Calculated with r2SCAN in the unnamed code, the elastic constant C12 and volume per atom of 6 crystals of space group R3m are summarized in the following table. From the formula alone, the mean atomic mass is fixed, so it is not a computed result.

```
crystal	mean atomic mass (u)	C12 (GPa)	volume per atom (Å³)
BaSrTi2O6	42	85.6	12.49
Ga2In5N7	58	102.7	14.39
SrTiO3	37	100.9	11.96
Ga2In5As7	88	38.8	26.86
BaTiO3	47	72.5	13.02
Ga2In5Sb7	112	29.7	33.45
```

Among the crystals listed, the highest elastic constant C12 is found for Ga2In5N7, at 102.7 GPa, while Ga2In5Sb7 has the lowest, at 29.7 GPa. Across the table, elastic constant C12 and volume per atom broadly move in opposite directions. One departure from this trend involves Ga2In5N7 and BaSrTi2O6: although the elastic constant C12 of Ga2In5N7 is higher (102.7 GPa versus 85.6 GPa), its volume per atom, 14.39 Å³, is larger than that of BaSrTi2O6, 12.49 Å³. Of the crystals in the table, 3 contain indium. Their mean elastic constant C12 is 57.1 GPa, whereas that of the others is 86.3 GPa.